**The volume per atom, band gap and density of crystals of space group Pnnm**

This table collects calculated volume per atom, band gap and density for 13 crystals of space group Pnnm. The calculations were carried out in the unnamed code with PBEsol. It should be said that the mean atomic mass is taken from the formula and is not an output of the calculations.

| crystal | volume per atom (Å³) | band gap (eV) | density (g/cm³) | mean atomic mass (u) |
|---|---|---|---|---|
| Co2C | 8.8 | 0.00 | 8.184 | 43 |
| NbMoN2 | 10.2 | 0.00 | 8.839 | 54 |
| Zr2CN | 12.3 | 0.00 | 7.052 | 52 |
| W2C | 12.3 | 0.00 | 17.101 | 127 |
| RuP2 | 14.3 | 0.46 | 6.317 | 54 |
| FeAs2 | 14.7 | 0.25 | 7.765 | 69 |
| RuAs2 | 16.5 | 0.44 | 8.397 | 84 |
| NiSe2 | 17.2 | 0.00 | 6.952 | 72 |
| Bi2SO2 | 17.4 | 0.77 | 9.209 | 96 |
| MgCl2 | 21.4 | 4.78 | 2.464 | 32 |
| Sr2LiGe3 | 24.6 | 0.00 | 4.508 | 67 |
| CaCl2 | 27.3 | 5.36 | 2.247 | 37 |
| SrCl2 | 32.5 | 5.26 | 2.698 | 53 |

In the series MgCl2 4.78 eV, CaCl2 5.36 eV, SrCl2 5.26 eV, only one element changes, moving down its group, but the band gap does not rise or fall consistently. Crystals whose volume per atom is larger mostly turn out to have a larger band gap as well. Sr2LiGe3 goes against this. Its volume per atom is larger than that of RuP2 (24.6 Å³ against 14.3 Å³), yet its band gap is smaller (0.00 eV against 0.46 eV).